### Volume per atom, density and band gap calculated for crystals of space group C2/m

For 14 crystals of space group C2/m, the volume per atom, density and band gap were computed at the PBE+D4 level with CP2K. The results are collected in the table. No calculation is required for the mean atomic mass, which is determined by the formula.

```
crystal,volume per atom (Å³),density (g/cm³),mean atomic mass (u),band gap (eV)
Li2CO3,9.058,2.3,12.3,4.496
NaLiCO3,10.948,2.3,15.0,4.401
CaMgCl4,24.774,2.3,34.4,4.757
Na2CO3,11.697,2.5,17.7,4.015
K4LiAlF8,15.033,2.7,24.4,5.823
K4LiGaF8,15.604,2.9,27.5,4.670
LiBiCl4,25.718,3.8,59.6,2.836
Ba4P2ClF,32.926,4.2,83.2,1.364
AgBiCl4,27.530,4.6,76.4,1.694
Mg3Zn2O5,9.809,4.8,28.4,2.279
NaAg4Cl5,21.507,4.9,63.2,1.250
InCuTe2,24.519,7.3,108.4,0.000
BaBiO3,17.185,7.6,78.9,0.000
GaBiO3,13.598,8.0,65.3,1.668
```

Where the mean atomic mass is higher, the volume per atom is, as a rule, larger too. An exception is formed by BaBiO3 and LiBiCl4: the mean atomic mass of BaBiO3 (78.9 u) is higher than that of LiBiCl4 (59.6 u), yet its volume per atom (17.185 Å³) is smaller than that of LiBiCl4 (25.718 Å³).

A calculation with PBE+D4 usually yields band gaps that are smaller than measured. Whether each of these crystals can actually be made is not shown by such calculations, and some are known only on paper.